# Crystals of three elements: minimum optical phonon frequency, maximum zone-centre phonon frequency without LO shift and formation energy

The table below lists the minimum optical phonon frequency, maximum zone-centre phonon frequency without LO shift and formation energy of 9 crystals of three elements, calculated with PBEsol in SIESTA. The mean atomic mass column needs no calculation of the crystal. The formula fixes it.

```
crystal      structure  mean atomic mass (u)  min. optical phonon at Γ (cm⁻¹)  max. phonon at Γ, no LO shift (cm⁻¹)  formation energy (eV/atom)
NbFeSb    half-Heusler                    90                              212                                 270.2                     -0.3276
YGaN2            P-4m2                    47                              158                                 595.2                     -1.0998
GaBP2              R3m                    36                              121                                 730.5                     -0.1709
Ti3WO8            P2/m                    38                              105                                 730.8                     -2.9210
Mg4TeSe3         P-43m                    58                               67                                 322.5                     -1.1155
Cd4TeSe3         P-43m                   102                               36                                 185.9                     -0.4844
CdAuSn        P6_3/mmc                   143                               27                                 156.0                     -0.0314
In2PdSn2          I4mm                   115                               19                                 130.8                     -0.1879
Tl4Bi3Sb        I4/mmm                   196                              -32                                  84.2                     -0.0167
```

In most cases a crystal with a higher maximum zone-centre phonon frequency without LO shift than another has a lower formation energy. Cd4TeSe3 and GaBP2 break the rule: GaBP2 has a higher maximum zone-centre phonon frequency without LO shift (730.5 cm⁻¹ against 185.9 cm⁻¹) and still a higher formation energy (-0.1709 eV/atom against -0.4844 eV/atom). Among these crystals, Ti3WO8 has the lowest formation energy (-2.9210 eV/atom) and Tl4Bi3Sb the highest (-0.0167 eV/atom). The table lists imaginary frequencies as negative numbers. If one appears, the structure is not stable in this form.